For 16 tin-doped crystals, we calculated density of states near the Fermi level and substitution energy with HSE06, using the unnamed plane-wave code. The results are given in the following table.

\begin{tabular}{lrrrr}
\hline
crystal & crystal structure & defect & DOS within 0.4 eV of the Fermi level (states/eV per atom) & substitution energy (eV) \\
\hline
NiPdGe & P4/nmm & Sn-doped, cell of 24 atoms & 0.15 & 0.551 \\
Cu3BiSe4 & I-42m & Sn-doped, cell of 32 atoms & 0.28 & -1.035 \\
AlAs & NiAs type & Sn-doped, cell of 36 atoms & 0.12 & 1.157 \\
CuAsS & Pnma & Sn-doped, cell of 48 atoms & 0.11 & 0.294 \\
FeSi & CsCl type & Sn-doped, cell of 32 atoms & 0.08 & 3.477 \\
Sc2BiP & P6\_3/mmc & Sn-doped, cell of 32 atoms & 0.36 & 0.608 \\
Ga2Mo2C & P6\_3/mmc & Sn-doped, cell of 40 atoms & 0.29 & 0.309 \\
Zr5Ge3 & P6\_3/mcm & Sn-doped, cell of 32 atoms & 0.39 & 0.895 \\
Ba2MgGa7 & P-4m2 & Sn-doped, cell of 40 atoms & 0.23 & -0.105 \\
FeCo2Si & Heusler & Sn-doped, cell of 32 atoms & 0.11 & 1.747 \\
Nb4Al3 & P6/mmm & Sn-doped, cell of 28 atoms & 0.63 & 1.095 \\
Hf3Si2 & P4/mbm & Sn-doped, cell of 30 atoms & 0.51 & 1.589 \\
V3Ge & Pm-3n & Sn-doped, cell of 32 atoms & 0.80 & 1.235 \\
In2Pt & antifluorite & Sn-doped, cell of 24 atoms & 0.32 & 1.973 \\
In7Sb2As5 & C2/m & Sn-doped, cell of 28 atoms & 0.42 & 0.249 \\
TiAlCu2 & Heusler & Sn-doped, cell of 32 atoms & 0.35 & 0.766 \\
\hline
\end{tabular}

Among these crystals, Sn-doped FeSi has the highest substitution energy (3.477 eV), while Sn-doped Cu3BiSe4 has the lowest (−1.035 eV). Comparing the density of states near the Fermi level with the substitution energy across the table reveals no consistent pattern. The 3 crystals that contain silicon have a mean substitution energy of 2.271 eV, the others one of 0.615 eV.

The defect energies are for neutral defects, with atoms exchanged with the pure elements.